For this part of the report, 8 crystals of space group R32 that contain oxygen were calculated with HSE06@PBE in GPAW 26.7.0, and their minimum direct gaps are given in the table. For the geometry, structures that had previously been relaxed with PBEsol were used. The mean atomic mass followed from the formula and was therefore not one of the calculated results.

| crystal | minimum direct gap (eV) | mean atomic mass (u) |
|---|---|---|
| NaLiBi2O6 | 1.5 | 54.4 |
| KLiNb2O6 | 3.8 | 32.8 |
| CdSiO3 | 3.9 | 37.7 |
| SrAl2SnO6 | 2.2 | 35.6 |
| NaLiNb2O6 | 4.3 | 31.2 |
| RbLiNb2O6 | 3.6 | 37.4 |
| ZnSiO3 | 5.7 | 28.3 |
| CsLiNb2O6 | 3.4 | 42.2 |

Crystals with a higher mean atomic mass tended to have a smaller minimum direct gap. This did not hold for CdSiO3 and SrAl2SnO6. The mean atomic mass of CdSiO3 was higher, 37.7 u against 35.6 u, yet its minimum direct gap was larger, 3.9 eV against 2.2 eV.